**Calculated volume per atom and density of crystals of four elements**

Calculations with LDA, carried out in SIESTA 5.4.2, provided the volume per atom and density of the 10 crystals of four elements given in the table. The column for the mean atomic mass contains no calculated results, since this quantity is determined by the formula.

| crystal | volume per atom (Å³) | density (g/cm³) | mean atomic mass (u) |
|---|---|---|---|
| Al2CuAgTe4 (I-4) | 28.0 | 5.45 | 91.97 |
| Cs2Sn2Br3Cl3 (Cm) | 34.3 | 4.11 | 84.93 |
| TiGePTe2 (R3m) | 22.2 | 6.09 | 81.33 |
| ZrZn4Sb2P2 (P4/mmm) | 20.4 | 5.94 | 73.13 |
| NbWSn2S8 (P3m1) | 19.2 | 5.56 | 64.22 |
| NbCo2MoSi2 (Pmn2_1) | 12.4 | 8.09 | 60.48 |
| Cr2WMoN4 (P3m1) | 8.8 | 10.40 | 54.98 |
| Sc2GaInS6 (P-6m2) | 21.3 | 3.65 | 46.68 |
| GaB2As2P (P3m1) | 15.5 | 4.85 | 45.36 |
| ZrTi2NbSi8 (Pmm2) | 14.4 | 4.84 | 42.05 |

The volume per atom is largest for Cs2Sn2Br3Cl3 (34.3 Å³) and smallest for Cr2WMoN4 (8.8 Å³). In general, a larger volume per atom is accompanied by a higher mean atomic mass. This trend is not followed by Sc2GaInS6 and NbWSn2S8. For Sc2GaInS6, the volume per atom is 21.3 Å³ and the mean atomic mass is 46.68 u, while for NbWSn2S8 they are 19.2 Å³ and 64.22 u. Thus the volume per atom of Sc2GaInS6 is larger, but its mean atomic mass is lower.